# Electron affinity and ionisation energy of sheets that contain molybdenum

We use Quantum ESPRESSO with LDA to calculate the electron affinity and ionisation energy of 8 sheets that contain molybdenum. The table shows the results. For the geometry, we rely on a prior relaxation with PBE+D3(BJ).

\begin{tabular}{lrrr}
\hline
crystal & form & electron affinity (eV) & ionisation energy (eV) \\
\hline
MoSeS & 2 layers & 4.0 & 4.8 \\
MoTeSe & 2 layers & 4.2 & 5.1 \\
WMoSe4 & 2 layers & 4.2 & 5.3 \\
MoSe2 & 2 layers & 4.3 & 5.3 \\
MoS2 & 3 layers & 4.6 & 5.5 \\
WMoS4 & 2 layers & 4.4 & 5.6 \\
Mo2SeS3 & 2 layers & 4.7 & 5.9 \\
WMoO4 & 2 layers & 5.8 & 6.7 \\
\hline
\end{tabular}

As a rule, the table shows a larger electron affinity for crystals whose ionisation energy is higher. Compared with MoS2, WMoS4 goes against the trend. It has a higher ionisation energy, 5.6 eV instead of 5.5 eV, and still its electron affinity of 4.4 eV is smaller than the 4.6 eV of MoS2. The ionisation energy ranges from 4.8 eV for MoSeS up to 6.7 eV for WMoO4. Averaged over the 5 crystals that contain selenium, the ionisation energy is 5.3 eV. For the remaining crystals, the mean is 5.9 eV.